The following table contains calculated values: the maximum shift of a host atom and outward shift of the neighbours of 11 aluminium vacancies, obtained with PBEsol in VASP.

| crystal | crystal structure | defect | max. shift of a host atom (Å) | mean outward shift of neighbours (Å) |
|---|---|---|---|---|
| Al3Ag | Cmmm | Al vacancy (next to 2 Ag and 10 Al), cell of 31 atoms | 0.050 | -0.05 |
| Al3S4 | Fd-3m | Al vacancy (4-fold site), cell of 55 atoms | 0.098 | -0.01 |
| VAlC2 | P6_3mc | Al vacancy, cell of 31 atoms | 0.120 | 0.10 |
| GaAlP2 | P-4m2 | Al vacancy, cell of 31 atoms | 0.135 | -0.13 |
| AlGaCu2O4 | P-3m1 | Al vacancy, cell of 31 atoms | 0.159 | 0.16 |
| Al6AsP5 | P3m1 | Al vacancy (site 5 of 6), cell of 35 atoms | 0.175 | -0.12 |
| AlGa2As2P | P3m1 | Al vacancy, cell of 23 atoms | 0.238 | -0.22 |
| Al3Ga4As7 | C2 | Al vacancy (site 1 of 2), cell of 27 atoms | 0.348 | -0.29 |
| Al2Ga3InSb6 | P3m1 | Al vacancy (site 1 of 2), cell of 35 atoms | 0.457 | -0.34 |
| Al3In3AsP5 | P3m1 | Al vacancy (site 2 of 3), cell of 35 atoms | 0.497 | -0.05 |
| AlGaInSb3 | P3m1 | Al vacancy, cell of 23 atoms | 1.872 | -0.49 |

The maximum shift of a host atom and the outward shift of the neighbours tend to move in opposite directions: where the maximum shift of a host atom is larger, the outward shift of the neighbours is usually smaller. The Al vacancy in AlGaCu2O4 and the Al vacancy in Al3Ag form an exception: with maximum shift of a host atom values of 0.159 Å and 0.050 Å, the outward shift of the neighbours of the Al vacancy in AlGaCu2O4 (0.16 Å) is larger than that of the Al vacancy in Al3Ag (-0.05 Å).